Crystals that contain tellurium: volume per atom, formation energy and density

We calculated the volume per atom, formation energy and density for 15 crystals that contain tellurium with PBE+D3(BJ) in GPAW 26.7.0, and the results are listed below.

| crystal | volume per atom (Å³) | formation energy (eV/atom) | density (g/cm³) |
|---|---|---|---|
| BaLiTeF (P4/nmm) | 24.17 | −2.36 | 5.00 |
| NaSbTeSe (Pmn2_1) | 27.97 | −0.55 | 5.21 |
| Nb2TeS3 (P3m1) | 20.14 | −0.99 | 5.63 |
| GeTe2 (P4_2/nmc) | 30.59 | 0.04 | 5.93 |
| ScBi2SbTe3S3 (Cm) | 27.79 | −0.61 | 6.36 |
| Mo4TeSe3S4 (P3m1) | 18.90 | −0.77 | 6.42 |
| V2TeSe3 (P3m1) | 20.02 | −0.59 | 6.45 |
| Hf3Te2SeS3 (P31m) | 24.61 | −1.33 | 7.24 |
| NbBiTe3Se (Pmn2_1) | 28.89 | −0.25 | 7.32 |
| NbTe2 (C2/m) | 24.73 | −0.48 | 7.79 |
| Bi2TeSe2 (C2/m) | 29.91 | −0.34 | 7.81 |
| TaMo3Te3Se5 (Pm) | 21.66 | −0.53 | 7.96 |
| TaBiTe4 (Pmn2_1) | 30.48 | −0.16 | 8.17 |
| NbWTeSe3 (P3m1) | 21.48 | −0.57 | 8.26 |
| Ta2Te2SeS (P3m1) | 22.36 | −0.64 | 9.01 |

As a general tendency, the volume per atom is larger where the formation energy is higher. V2TeSe3 and BaLiTeF go against this. With −0.59 eV/atom, V2TeSe3 has the higher formation energy (for BaLiTeF it is −2.36 eV/atom), but the volume per atom of V2TeSe3, 20.02 Å³, is smaller than that of BaLiTeF, 24.17 Å³. Of all the crystals in the table, GeTe2 has the highest formation energy, 0.04 eV/atom, and BaLiTeF has the lowest, −2.36 eV/atom.